Comparison of point defects in crystals that contain thallium by change in volume per atom and maximum gap near the Fermi level

We calculated the change in volume per atom and maximum gap near the Fermi level for 8 point defects in crystals that contain thallium using PBE in VASP, and the results are gathered in the table.

```
crystal     crystal structure                                                                 defect  change in volume (%)  max. gap near the Fermi level (eV)
InTlTe2                I4/mcm                                             Hg-doped, cell of 32 atoms                 -1.03                                 0.3
TlBiS2                   R-3m                      7.14% P, +1.5% biaxial strain in the (0001) plane                 -1.43                                 0.3
Sr2TlAsI2               P-6m2  In-doped, +0.75% biaxial strain in the (0001) plane, cell of 24 atoms                 -0.06                                 0.3
TlSbPF                    R3m                                             As-doped, cell of 28 atoms                 -0.72                                 0.6
TlAgSe                   Pnma                                             Cl-doped, cell of 24 atoms                  1.58                                 0.7
Tl2SnAs2S6                P-3                                             Pb-doped, cell of 33 atoms                  0.83                                 1.0
TlCl                rock salt                                             Te-doped, cell of 32 atoms                  0.26                                 1.8
LiInTl2F6               Fm-3m                                             Sn-doped, cell of 40 atoms                  0.96                                 2.5
```

By and large, the change in volume per atom and the maximum gap near the Fermi level rise together here: where the change in volume per atom is larger, the maximum gap near the Fermi level is usually larger too. There are exceptions, Cl-doped TlAgSe among them. Its change in volume per atom (1.58 %) is larger than that of Te-doped TlCl (0.26 %), while its maximum gap near the Fermi level (0.7 eV) is smaller than that of Te-doped TlCl (1.8 eV).